## Formation energy and band gap across crystals of space group Pmm2 that contain iodine

Formation energy and band gap, calculated with PBE+D3(BJ) in GPAW, for 11 crystals of space group Pmm2 that contain iodine. Values are below.

```
crystal      formation energy (eV/atom)  band gap (eV)
MgGeI2O2                          −1.39          0.000
Ti2IBrN2                          −1.41          0.000
MgPbI2O2                          −1.25          0.000
MgSnI2O2                          −1.52          0.000
ZrMoPI                            −0.50          0.000
ZrTiI2N2                          −1.45          0.424
Y2HSe2I                           −1.60          0.206
SrPbAsI                           −0.70          0.184
La2HSe2I                          −1.66          0.186
Cd2Hg2I5Cl3                       −0.80          1.258
MgSiI2O2                          −1.58          0.000
```

Formation energy runs from −1.66 eV/atom for La2HSe2I up to −0.50 eV/atom for ZrMoPI. Checked formation energy against band gap. No clear relation in this set. Down the group, formation energy goes up and down: MgSiI2O2 −1.58 eV/atom, MgGeI2O2 −1.39 eV/atom, MgSnI2O2 −1.52 eV/atom, MgPbI2O2 −1.25 eV/atom.

Expect the PBE+D3(BJ) band gaps to be smaller than measured ones, as they usually are.